Here you'll find 15 point defects in crystals that contain silicon. For each, the distance to the site's neighbours and maximum gap near the Fermi level were calculated with PBE in GPAW.

| crystal | crystal structure | defect | mean distance to neighbours (Å) | max. gap near the Fermi level (eV) |
|---|---|---|---|---|
| SiGe | Cm | As-doped, cell of 36 atoms | 2.51 | 0.37 |
| Si7Ge5 | Cm | Al-doped, cell of 24 atoms | 2.45 | 0.40 |
| Si7Sn | P-43m | Ga-doped, cell of 32 atoms | 2.48 | 0.23 |
| SiGeO4 | I-4 | In-doped, cell of 30 atoms | 2.04 | 3.68 |
| HfSiC2 | P3m1 | 16.7% P | 2.36 | 0.42 |
| SiC | P6_3mc | 25% N, −1.5% biaxial strain in the (0001) plane | 1.90 | 1.57 |
| Si4SnC5 | I-4m2 | Bi-doped, cell of 50 atoms | 2.20 | 1.14 |
| Si2Ge | C2/m | Al-doped, cell of 24 atoms | 2.44 | 0.32 |
| SiO2 | I4_1/amd | 25% N | 1.83 | 4.18 |
| Si3N4 | P31c | Ce-doped, cell of 28 atoms | 2.17 | 1.75 |
| Si7Ge | P-43m | 12.5% Ga | 2.42 | 0.38 |
| Si | diamond | 3.12% C | 2.01 | 0.55 |
| Si4Ge | Cm | 16.7% Ga | 2.43 | 0.55 |
| Zr2SiGeO8 | I-4 | Hf-doped, cell of 48 atoms | 2.22 | 3.99 |
| TiSi2GeN4O2 | P1 | 25% Cl | 2.32 | 3.01 |

The maximum gap near the Fermi level and the distance to the site's neighbours mostly move in opposite directions, so a larger maximum gap near the Fermi level usually means a smaller distance to the site's neighbours. TiSi2GeN4O2 with 25% Cl and Si with 3.12% C go against the trend. With 3.01 eV against 0.55 eV, TiSi2GeN4O2 with 25% Cl has the larger maximum gap near the Fermi level, yet its distance to the site's neighbours of 2.32 Å is larger than the 2.01 Å of Si with 3.12% C.

Among these, As-doped SiGe has the largest distance to the site's neighbours (2.51 Å) and SiO2 with 25% N has the smallest distance to the site's neighbours (1.83 Å). On average, the distance to the site's neighbours is 2.35 Å for the 8 crystals that contain germanium and 2.14 Å for the rest.